Calculated values of volume per atom, density and band gap across crystals with the zinc-blende structure

This table summarises the volume per atom, density and band gap of 13 crystals with the zinc-blende structure. Each value comes from an AM05 calculation run in VASP 6.6.1.

| crystal | volume per atom (Å³) | density (g/cm³) | band gap (eV) |
|---|---|---|---|
| GePb | 32.2 | 7.21 | 0.00 |
| HgSe | 29.3 | 7.91 | 0.00 |
| InGe | 29.0 | 5.38 | 0.00 |
| HgS | 25.8 | 7.50 | 0.00 |
| AlAs | 23.0 | 3.68 | 1.41 |
| BeTe | 22.2 | 5.10 | 1.92 |
| GaP | 20.1 | 4.15 | 1.54 |
| BeSe | 17.0 | 4.29 | 2.54 |
| BeS | 14.3 | 2.39 | 3.00 |
| MoC | 12.5 | 7.20 | 0.00 |
| GeC | 12.1 | 5.80 | 1.57 |
| MnN | 9.3 | 6.13 | 0.00 |
| BeO | 6.9 | 3.01 | 6.71 |

As a rule, though not in every case, the density is lower where the band gap is larger. Compare BeTe with AlAs: the former has the larger band gap, at 1.92 eV against 1.41 eV, but its density of 5.10 g/cm³ is higher than the 3.68 g/cm³ of AlAs.